This section turns to 16 films with (110) faces, whose minimum direct gap, electron affinity and ionisation energy were computed with LDA as implemented in CP2K and are listed in the table that follows.

| crystal | crystal structure | film | minimum direct gap (eV) | electron affinity (eV) | ionisation energy (eV) |
|---|---|---|---|---|---|
| CaCl2(110) | fluorite | 9.4 Å | 4.4 | 2.0 | 6.44 |
| SiC(110) | zinc blende | 6.2 Å, H-capped | 2.5 | 2.7 | 5.16 |
| ZrO2(110) | I4_1/amd | 4.2 Å | 2.7 | 2.9 | 5.58 |
| Na2Se(110) | antifluorite | 14.5 Å | 2.0 | 2.9 | 4.81 |
| Mg2ZnSnO4(110) | – | 8 Å, Sn at the surface | 2.6 | 2.9 | 4.78 |
| YPO4(110) | I4_1/amd | 4.9 Å | 4.4 | 3.2 | 7.65 |
| ZnTe(110) | zinc blende | 8.6 Å | 2.0 | 3.3 | 5.25 |
| Sn(110) | diamond | 6.9 Å, H-capped | 1.4 | 3.6 | 4.63 |
| Pb5SeS4(110) | I4/mmm | 8.8 Å | 0.7 | 3.9 | 4.61 |
| GaCuTe2(110) | – | 8 Å, Te at the surface | 1.1 | 4.0 | 4.86 |
| SnSe(110) | rock salt | 12.6 Å | 0.4 | 4.3 | 4.62 |
| GaP(110) | zinc blende | 15.6 Å | 1.6 | 4.4 | 5.40 |
| GaN(110) | zinc blende | 11.3 Å | 1.6 | 4.5 | 6.06 |
| Cd2SeS(110) | P4/mmm | 5.5 Å | 1.5 | 4.9 | 5.41 |
| BAs(110) | zinc blende | 15.3 Å | 1.4 | 4.9 | 5.22 |
| TiSnS4(110) | – | 8 Å, S at the surface | 0.6 | 5.6 | 6.20 |

- Looking across the table, the minimum direct gap is mostly smaller where the electron affinity is larger, even if this does not hold for every pair of crystals.
- An exception can be seen in GaN(110) compared with Pb5SeS4(110), since GaN(110) has a larger electron affinity (4.5 eV as opposed to 3.9 eV) but a larger minimum direct gap (1.6 eV as opposed to 0.7 eV).
- The mean minimum direct gap is 3.2 eV among the 3 crystals that contain oxygen and 1.6 eV among those that do not.